### Crystals of space group P3m1: mean nearest-neighbour distance, formation energy and density

I run rev-vdW-DF2 calculations in Quantum ESPRESSO 7.5 for 8 crystals of space group P3m1, and the table shows the resulting mean nearest-neighbour distance, formation energy and density. I include the mean atomic mass for comparison, but it comes straight from the formula, not from the calculations.

| crystal | mean atomic mass (u) | mean nearest-neighbour distance (Å) | formation energy (eV/atom) | density (g/cm³) |
|---|---|---|---|---|
| TaPbC2 | 103 | 2.054 | 0.846 | 10.2 |
| NbSiSnC | 63 | 2.273 | 0.446 | 6.3 |
| Ga3B3Sb2N4 | 45 | 1.960 | 0.371 | 5.0 |
| Al5Cu2Ag5 | 67 | 2.729 | -0.013 | 7.0 |
| PtMo3Te3Se5 | 105 | 2.600 | -0.348 | 7.8 |
| Re2W2Se7S | 110 | 2.512 | -0.383 | 9.1 |
| ZrPtSe2S2 | 85 | 2.530 | -0.988 | 6.4 |
| ZrHfTeSe3 | 106 | 2.718 | -1.227 | 6.7 |

The density is highest for TaPbC2, at 10.2 g/cm³, and lowest for Ga3B3Sb2N4, at 5.0 g/cm³. The density and the mean atomic mass mostly go together. A higher density usually comes with a higher mean atomic mass. TaPbC2 and ZrHfTeSe3 go against this: TaPbC2 has the higher density (10.2 g/cm³ against 6.7 g/cm³), yet its mean atomic mass is lower, 103 u against 106 u. The atoms of ZrHfTeSe3 are heavier, yet it is less dense than TaPbC2. The reason is that they take up more room, 26.29 Å³ per atom against 16.82 Å³, and density is the mean atomic mass divided by the volume per atom.

This kind of calculation leaves open whether each of these crystals can be made, and a few of them exist only on paper.